## Minimum direct gap, ionisation energy and electron affinity in a set of films with (11-20) faces that contain nitrogen

Using SIESTA at the LDA level, I obtained the minimum direct gap, ionisation energy and electron affinity for 15 films with (11-20) faces that contain nitrogen, as tabulated below. The structures used here had been relaxed beforehand with PBEsol, a different method.

\begin{tabular}{lrrrrr}
\hline
crystal & crystal structure & film & minimum direct gap (eV) & ionisation energy (eV) & electron affinity (eV) \\
\hline
Y2ScAlN4(11-20) & R3m & 4.9 Å & 0.299 & 3.223 & 2.9 \\
AlBAsN(11-20) & R3m & 4.9 Å & 0.303 & 5.021 & 4.7 \\
AlGaPN(11-20) & R3m & 8.6 Å & 0.362 & 4.755 & 4.5 \\
AlGaAsN(11-20) & P3m1 & 8.8 Å & 0.496 & 4.713 & 4.2 \\
Y2ScInN4(11-20) & R3m & 5.0 Å & 0.605 & 3.518 & 2.9 \\
InAlN2(11-20) & R3m & 5.0 Å & 0.652 & 5.135 & 4.6 \\
Sc2AlInN4(11-20) & R-3m & 6.3 Å & 0.704 & 4.272 & 3.6 \\
InBSbN(11-20) & R3m & 3.6 Å & 1.345 & 4.901 & 3.6 \\
ScGaN2(11-20) & R3m & 5.0 Å & 1.351 & 4.364 & 3.2 \\
GaInSbN(11-20) & P3m1 & 3.9 Å & 1.384 & 5.020 & 3.6 \\
ScGa2InN4(11-20) & P3m1 & 8.4 Å & 1.398 & 5.072 & 3.7 \\
InN(11-20) & wurtzite & 3.5 Å & 1.479 & 5.762 & 4.5 \\
ZnSiN2(11-20) & R-3m & 8.5 Å & 1.537 & 5.504 & 4.0 \\
AlB3N4(11-20) & P3m1 & 4.0 Å & 1.723 & 5.529 & 3.9 \\
AlGa2N3(11-20) & P3m1 & 9.5 Å & 2.000 & 5.951 & 4.0 \\
\hline
\end{tabular}

A larger minimum direct gap mostly goes along with a higher ionisation energy in this set. Compare Sc2AlInN4(11-20) and AlBAsN(11-20). The minimum direct gap of Sc2AlInN4(11-20) is larger (0.704 eV against 0.303 eV), but its ionisation energy is lower (4.272 eV against 5.021 eV), contrary to the tendency.